### Calculated lattice parameter c, lattice parameter b and formation energy of crystals of space group Aem2

Using r2SCAN+rVV10 in VASP, we obtained the lattice parameter c, lattice parameter b and formation energy of 7 crystals of space group Aem2. The table shows them.

| crystal | c (Å) | b (Å) | formation energy (eV/atom) |
|---|---|---|---|
| GaBSb2 | 6.447 | 5.384 | 0.476 |
| GaBAs2 | 6.322 | 7.511 | 0.256 |
| GaBP2 | 6.047 | 7.297 | 0.029 |
| InBN2 | 4.888 | 5.755 | -0.467 |
| GaBN2 | 4.792 | 6.116 | -0.773 |
| AlBN2 | 4.712 | 5.923 | -1.191 |
| ScBN2 | 4.669 | 5.028 | -1.454 |

Lattice parameter c and formation energy put the crystals in the same order throughout.